In a series of MACE 0.3.16 calculations with MACE-MPA-0, the formation energy and lattice parameter a were determined for 8 crystals of space group Cmc2_1 that contain sulfur, and the table summarizes the outcome. The mean atomic mass is included for comparison. It follows from the formula and is not an outcome of the calculations.

| crystal | formation energy (eV/atom) | a (Å) | mean atomic mass (u) |
|---|---|---|---|
| Ag2GeS3 | −0.2287 | 12.02 | 64.09 |
| Zn3SO2 | −1.2647 | 10.39 | 43.37 |
| Zn2CdS3 | −0.7549 | 11.89 | 56.56 |
| Na2GeS3 | −0.8421 | 13.22 | 35.80 |
| Mg2CdSe2S | −1.0816 | 12.69 | 58.50 |
| Ti2SN2 | −1.2809 | 11.34 | 31.16 |
| Mg2CdSeS2 | −1.1331 | 12.54 | 50.69 |
| Mg3Se2S | −1.3139 | 12.62 | 43.82 |

The lattice parameter a spans a range from 10.39 Å for Zn3SO2 up to 13.22 Å for Na2GeS3. No evident connection between the lattice parameter a and the mean atomic mass can be read from the table.